Formation energy and band gap for a set of crystals that contain oxygen

With AM05 in SIESTA, the formation energy and band gap were calculated for 6 crystals that contain oxygen. The table collects the results.

```
crystal     structure  formation energy (eV/atom)  band gap (eV)
HfSnO4           Pnc2                       -2.57           2.76
Ba2ZrTiO6        P4mm                       -3.35           2.31
Mg3ZnSn2O8       R-3m                       -2.02           1.19
KCoO4          I4_1/a                       -0.71           0.30
Pt2SeO         P4/mmm                        0.53           0.00
BaAl2SnO6      P4/mmm                       -2.40           0.00
```

Sorting by formation energy brings out a trend: the band gap is mostly smaller where the formation energy is higher, even if not in every case. For KCoO4 and BaAl2SnO6 the tendency is reversed: formation energy -0.71 eV/atom against -2.40 eV/atom, band gap 0.30 eV against 0.00 eV, so KCoO4 has the higher formation energy but the larger band gap.